Calculated densities of states near the Fermi level for crystals of space group P3m1 that contain germanium

The densities of states near the Fermi level given below for 13 crystals of space group P3m1 that contain germanium come from calculations with PBE in CP2K. We took structures that had already been relaxed with PBEsol. The mean atomic mass needs no calculation, as it follows from the formula alone.

| crystal | mean atomic mass (u) | DOS within 0.2 eV of the Fermi level (states/eV per atom) |
|---|---|---|
| NbSi2Ge2C | 51.1 | 0.392 |
| SiGe5C2 | 51.9 | 0.120 |
| LiMgGa2Ge2 | 52.7 | 0.294 |
| NaMgGa2Ge2 | 55.3 | 0.277 |
| Si2Ge2SnC | 55.4 | 0.275 |
| Si3Ge2PbC2 | 57.6 | 0.119 |
| SnGeSiC | 57.9 | 0.057 |
| MnFe2CoGe2 | 61.8 | 0.623 |
| Si2GeSn | 61.9 | 0.112 |
| TiGeSnC | 62.8 | 0.682 |
| MnFe2PtGe2 | 84.5 | 0.618 |
| HfGeSnC | 95.5 | 0.483 |
| SiGe4Pb3 | 117.5 | 0.122 |

Sorting the crystals by mean atomic mass gives no clear ordering of the density of states near the Fermi level. MnFe2CoGe2 and Si2GeSn differ little in mean atomic mass, at 61.8 u and 61.9 u, but clearly in density of states near the Fermi level, at 0.623 states/eV per atom and 0.112 states/eV per atom. The highest density of states near the Fermi level in the table belongs to TiGeSnC, at 0.682 states/eV per atom, while SnGeSiC has the lowest, at 0.057 states/eV per atom. The 7 crystals that contain silicon have a mean density of states near the Fermi level of 0.171 states/eV per atom, compared with 0.496 states/eV per atom for the others.